**Density of states near the Fermi level and surface energy for a set of films with (100) faces**

The following table gathers 10 films with (100) faces, together with their density of states near the Fermi level and surface energy as calculated at the PBEsol level in GPAW.

```
crystal          crystal structure    film  DOS within 0.2 eV of the Fermi level (states/eV per atom)  surface energy (J/m²)
IrRe3(100)                  I4/mmm   7.7 Å                                                      1.022                    4.0
TiSe(100)                     Pnma  12.8 Å                                                      0.956                    1.8
CoNiB2(100)                 P2_1/m   3.7 Å                                                      0.867                    2.9
Ti2AlCo4Ag(100)               Cmmm   9.1 Å                                                      0.660                    2.5
YVAl6(100)                    I4mm  10.0 Å                                                      0.545                    1.4
Ga3Co(100)                P4_2/mnm  15.5 Å                                                      0.487                    1.8
TaNb3O8(100)                  Cmmm   6.9 Å                                                      0.366                    1.0
RbMnTe2(100)                 I-4m2   4.3 Å                                                      0.302                    0.4
Al3Cu4(100)                   C2/m  12.7 Å                                                      0.286                    1.5
MoSiO4(100)                   Cmmm   9.5 Å                                                      0.213                    1.5
```

Crystals with a higher density of states near the Fermi level tend to have a higher surface energy as well. You can see an exception in TaNb3O8(100) and MoSiO4(100): TaNb3O8(100) has the higher density of states near the Fermi level of the two, 0.366 states/eV per atom compared with 0.213 states/eV per atom, and still its surface energy (1.0 J/m²) is lower than that of MoSiO4(100) (1.5 J/m²). Of all the crystals here, IrRe3(100) has the highest density of states near the Fermi level (1.022 states/eV per atom), while MoSiO4(100) has the lowest (0.213 states/eV per atom).